**Table of minimum direct gaps for crystals that contain strontium**

The table below gives the minimum direct gaps of 11 crystals that contain strontium, which I calculated with WC in SIESTA. The geometries come from a prior relaxation with PBEsol. Unlike the other columns, the mean atomic mass is fixed by the formula.

| crystal | minimum direct gap (eV) | mean atomic mass (u) |
|---|---|---|
| CsSrBr3 (Pnma) | 4.83 | 92.05 |
| SrCaHf2O6 (P4/mmm) | 3.93 | 58.07 |
| SrZrO3 (I4/mcm) | 3.69 | 45.37 |
| BaSrHf2O6 (Fm-3m) | 3.57 | 67.79 |
| SrZr2PbO6 (I-42m) | 3.35 | 57.33 |
| SrZrO3 (P4/mbm) | 3.34 | 45.37 |
| Sr2TiSnO6 (I4/m) | 2.98 | 43.78 |
| Sr2MgWO6 (Fm-3m) | 2.86 | 47.94 |
| Sr2ZnH6 (I4/mmm) | 2.57 | 27.41 |
| SrTiAl2O6 (I-42m) | 1.66 | 28.54 |
| Sr2ScNbO6 (P4/mmm) | 0.86 | 40.91 |

Crystals with a larger minimum direct gap mostly have a higher mean atomic mass as well. SrZrO3 (I4/mcm) goes against this. Its minimum direct gap is larger than that of SrZr2PbO6 (3.69 eV against 3.35 eV), yet its mean atomic mass is lower (45.37 u against 57.33 u). The minimum direct gap ranges from 0.86 eV for Sr2ScNbO6 to 4.83 eV for CsSrBr3.